The table lists the transverse speed of sound and bulk modulus of 15 crystals of space group P-4m2, calculated with r2SCAN in the unnamed plane-wave code.

```
crystal    transverse speed of sound (km/s)  bulk modulus (GPa)
Hg2TeS                                 1.04                47.6
MgCdSe2                                1.92                50.4
InAgSe2                                1.56                51.5
In2SbP                                 2.26                53.5
Ga2SbAs                                2.71                61.4
InCuSe2                                2.03                61.8
AlInAs2                                2.75                66.4
Cd2SeO                                 1.59                72.1
Al3CuP2S2                              3.88                89.0
Zn2SeO                                 2.44                96.2
Ge3C                                   3.71               105.0
V2Fe2BiSb                              2.33               163.8
ScAlN2                                 4.40               173.6
Nb5VNi2                                3.17               193.0
NbV5Ni2                                3.63               208.2
```

The transverse speed of sound ranges from 1.04 km/s for Hg2TeS to 4.40 km/s for ScAlN2. Where the bulk modulus is higher, the transverse speed of sound tends to be higher as well. An exception: Cd2SeO has a higher bulk modulus than In2SbP (72.1 GPa against 53.5 GPa), and still its transverse speed of sound of 1.59 km/s is lower than that of In2SbP, 2.26 km/s.